The table below lists the minimum direct gap, formation energy, mean nearest-neighbour distance and density of 11 crystals of four elements, all calculated with PBE in the unnamed code.

```
crystal,structure,minimum direct gap (eV),formation energy (eV/atom),mean nearest-neighbour distance (Å),density (g/cm³)
Na4Zn4AsP3,P-43m,0.288,-0.27,2.67,3.6
Al2Ga2As3P,R3m,0.983,-0.43,2.44,4.1
Al2GaAsP2,Imm2,1.603,-0.52,2.40,3.3
YAlIn2N4,Cm,0.866,-0.55,2.06,5.5
Zn2Cd2SeS3,P3m1,0.650,-0.67,2.45,4.6
MgCd2SeS2,P3m1,1.106,-0.87,2.55,4.1
SiGeSn2O8,P2/m,1.170,-1.75,1.90,6.0
AlGa2InO6,Cm,2.198,-2.01,1.87,5.4
Zr2HfSiO8,Pmm2,1.644,-2.90,1.99,6.5
Sr4NbAlO8,C2/m,2.631,-2.91,2.12,5.1
KScHf2O6,C2/m,4.209,-3.11,2.07,5.5
```

In most cases, the crystal with the larger minimum direct gap has the lower formation energy. A counterexample is found in Al2Ga2As3P and Zn2Cd2SeS3: 0.983 eV against 0.650 eV in minimum direct gap, so Al2Ga2As3P has the larger minimum direct gap, but -0.43 eV/atom against -0.67 eV/atom in formation energy, so its formation energy is higher. If we take only the 5 crystals that contain oxygen, we find a mean minimum direct gap of 2.370 eV, compared with 0.916 eV for all others.